The table lists the density of states near the Fermi level and electron–phonon coupling constant of 6 crystals that contain platinum, calculated with r2SCAN in the unnamed code.

| crystal | structure | DOS within 0.2 eV of the Fermi level (states/eV per atom) | electron–phonon coupling λ |
|---|---|---|---|
| Au3Pt | Cu3Au type | 0.45 | 0.18 |
| TaPt | P4/mmm | 0.51 | 0.33 |
| TaPt | P4/nmm | 0.43 | 0.37 |
| PtRh3 | Cu3Au type | 1.52 | 0.44 |
| Pd3Pt | Cu3Au type | 1.88 | 0.44 |
| PdPt | R-3m | 1.80 | 0.45 |

No crystal in the table exceeds the electron–phonon coupling constant of PdPt (0.45), and none falls below that of Au3Pt (0.18). A larger electron–phonon coupling constant mostly goes with a higher density of states near the Fermi level. The tendency does not hold for TaPt (P4/nmm) and Au3Pt: the electron–phonon coupling constant of TaPt (P4/nmm) is larger (0.37 against 0.18), but its density of states near the Fermi level, 0.43 states/eV per atom, is lower than that of Au3Pt, 0.45 states/eV per atom.